The density and mean nearest-neighbour distance of crystals of space group I-4m2 that contain tellurium

For each of 14 crystals of space group I-4m2 that contain tellurium, the table gives the density and mean nearest-neighbour distance as calculated with PBE in CP2K. Volumes from PBE tend to be a little larger than measured, which makes the densities a little too low.

| crystal | density (g/cm³) | mean nearest-neighbour distance (Å) |
|---|---|---|
| GeSb2Te4 | 5.94 | 3.0458 |
| In2SnTe2S2 | 5.51 | 2.7206 |
| SnBi2Te2S2 | 6.57 | 2.9496 |
| PbBi2Te2S2 | 7.01 | 2.9652 |
| SnSb2Te2S2 | 5.49 | 2.8898 |
| MnCdTeSe | 5.00 | 2.6639 |
| GeSb2Te2Se2 | 5.67 | 2.9422 |
| RbCd2AsTe | 4.37 | 2.9022 |
| CdHgTeSe | 6.38 | 2.7591 |
| Y2TeSe2 | 4.48 | 2.8196 |
| W4BTe | 13.75 | 2.3313 |
| Sc2GeTe2Se2 | 5.08 | 2.8036 |
| Sc2GeTe4 | 5.41 | 2.9157 |
| Cd2HgTe2Se | 6.08 | 2.7986 |

The largest mean nearest-neighbour distance in the table belongs to GeSb2Te4, at 3.0458 Å, and the smallest to W4BTe, at 2.3313 Å. In this table the density and the mean nearest-neighbour distance show no clear relation.